### Ruthenium-doped crystals that contain iron: distance to the site's neighbours and change in volume per atom

Below you will find 11 ruthenium-doped crystals that contain iron with their distance to the site's neighbours and change in volume per atom, all of them computed with PET-OMat-S in UPET 0.3.1.

| crystal | crystal structure | defect | mean distance to neighbours (Å) | change in volume (%) |
|---|---|---|---|---|
| MnFe2O4 | spinel | Ru-doped, cell of 28 atoms | 2.0543 | 0.2 |
| CaFe2As2 | I4/mmm | Ru-doped, cell of 25 atoms | 2.4038 | 1.4 |
| Fe7Co | Im-3m | Ru-doped, cell of 32 atoms | 2.5062 | 1.0 |
| Fe | Fmmm | Ru-doped, −1.2% biaxial strain in the (110) plane, cell of 32 atoms | 2.5426 | 0.4 |
| FeNiAs4 | R-3m | Ru-doped, cell of 24 atoms | 2.5630 | 1.6 |
| LuFe2 | cubic Laves | Ru-doped, cell of 24 atoms | 2.5800 | 1.2 |
| Ti2MnFe | P4/mmm | Ru-doped, +1.5% biaxial strain in the (001) plane, cell of 32 atoms | 2.6272 | 0.5 |
| ScFeGe | P-62m | Ru-doped, cell of 27 atoms | 2.6356 | 0.3 |
| FeGe | P2_13 | Ru-doped, cell of 32 atoms | 2.7109 | 1.2 |
| FePd | R-3m | Ru-doped, cell of 32 atoms | 2.7136 | 0.4 |
| FePd3 | Cu3Au type | Ru-doped, cell of 32 atoms | 2.7649 | 0.4 |

Ru-doped FePd3 has the largest distance to the site's neighbours in the table, 2.7649 Å, and Ru-doped MnFe2O4 the smallest, 2.0543 Å. Knowing the change in volume per atom of one of these crystals doesn't tell you much about its distance to the site's neighbours.